For 10 crystals of space group Pm that contain phosphorus, the table gives the net spin moment per atom and lattice parameter c as calculated with PBEsol in VASP 6.6.1.

```
crystal         net moment per atom (μB)   c (Å)
Mn3FeCo4P4                           0.9  6.5572
MnFe3Co4P4                           0.7  6.4874
Fe6Ni2As3P                           0.7  6.7365
Fe6Ni2AsP3                           0.6  6.6018
Na6Mn2AsPC2O14                       0.4  9.0554
VMnP2Br2                             0.4  5.9181
HfTiNb4Mn2P4                         0.3  7.7038
Fe2Sb2PS                             0.2  5.9594
Co8As3P                              0.1  6.8189
Co8AsP3                              0.1  6.6277
```

In this set, the net spin moment per atom does not follow the lattice parameter c in any clear way. The mean net spin moment per atom is 0.6 μB for the 5 crystals that contain iron and 0.3 μB for the others. A pair with similar lattice parameter c but clearly different net spin moment per atom is Fe6Ni2AsP3 (6.6018 Å, 0.6 μB) and Co8AsP3 (6.6277 Å, 0.1 μB).